**The band gaps of crystals with the rock-salt structure from calculation**

For 9 crystals with the rock-salt structure, the table gives the band gaps as calculated with G0W0@LDA in ABINIT 10.8.3. All crystal structures were relaxed beforehand with PBEsol. The mean atomic mass follows from the formula and is not a calculated result.

```
crystal  band gap (eV)  mean atomic mass (u)
LiF               14.0                    13
LiCl               9.2                    21
KCl                8.2                    37
NaCl               8.1                    29
RbCl               7.8                    60
CsCl               7.6                    84
MgO                7.5                    20
TlBr               3.1                   142
BaTe               2.3                   132
```

In the table, the largest band gap belongs to LiF (14.0 eV) and the smallest band gap to BaTe (2.3 eV). The crystals with a larger band gap mostly have a lower mean atomic mass. KCl runs against this tendency: its band gap is larger than that of MgO (8.2 eV vs. 7.5 eV), but its mean atomic mass is higher (37 u vs. 20 u). In the series LiCl 9.2 eV, NaCl 8.1 eV, KCl 8.2 eV, RbCl 7.8 eV, CsCl 7.6 eV, one element moves down its group, but the band gap does not change in one direction throughout. The band gap of CsCl (7.6 eV) is close to that of MgO (7.5 eV), whereas their mean atomic mass differs clearly, at 84 u and 20 u.